Results for crystals that contain palladium: Fermi velocities

For 8 crystals that contain palladium, the Fermi velocities come from calculations with MS2 in GPAW. The table collects them. The mean atomic mass is not a result of the calculations. It follows from the formula.

```
crystal             mean atomic mass (u)  mean Fermi velocity (×10⁵ m/s)
PdTe (NiAs type)                     117                            5.92
PdTe (zinc blende)                   117                            7.70
InPd (CsCl type)                     111                           10.80
AgPd (WC type)                       107                            6.87
ScPd2Sn (Heusler)                     94                            5.34
ScInPd2 (Heusler)                     93                            6.77
ScGaPd2 (Heusler)                     82                            6.50
Li2GaPd (F-43m)                       48                            8.71
```

The Fermi velocity ranges from 5.34 ×10⁵ m/s for ScPd2Sn to 10.80 ×10⁵ m/s for InPd. Across these crystals, the Fermi velocity says little about the mean atomic mass. Of the crystals in the table, 3 contain scandium. They average 6.20 ×10⁵ m/s in Fermi velocity. The remaining crystals average 8.00 ×10⁵ m/s.